Results for crystals that contain oxygen: elastic constant C44, elastic constant C12 and shear modulus

Below are the calculated elastic constant C44, elastic constant C12 and shear modulus of 10 crystals that contain oxygen. The calculations used BEEF-vdW as implemented in VASP.

\begin{tabular}{lrrrr}
\hline
crystal & structure & C44 (GPa) & C12 (GPa) & shear modulus (GPa) \\
\hline
SiO2 & I-42d & 25 & -34.5 & 31 \\
Ca6SiGeO2 & P4/mmm & 49 & 23.7 & 49 \\
Ca3SiO & Pm-3m & 50 & 24.3 & 50 \\
Sr2PbO4 & I4/mmm & 47 & 31.2 & 49 \\
Y2Sc2O & P4/mmm & 57 & 33.6 & 43 \\
ScAuO2 & R-3m & 20 & 63.9 & 43 \\
Sr2SiO4 & I4/mmm & 72 & 81.8 & 77 \\
BaBiAsO6 & P312 & 30 & 81.9 & 36 \\
CaBiAsO6 & P312 & 36 & 98.1 & 46 \\
Sr2NbAlO6 & Fm-3m & 119 & 106.4 & 104 \\
\hline
\end{tabular}

In shear modulus, the table spans from SiO2, at 31 GPa, up to Sr2NbAlO6, at 104 GPa. As a rule, though not without exceptions, the shear modulus is higher for crystals whose elastic constant C44 is higher. The comparison of Y2Sc2O with Sr2PbO4 runs against the tendency: the elastic constant C44 of Y2Sc2O is higher (57 GPa against 47 GPa), whereas its shear modulus is lower (43 GPa against 49 GPa). The 3 crystals that contain strontium have a mean shear modulus of 77 GPa, compared with 43 GPa for the others.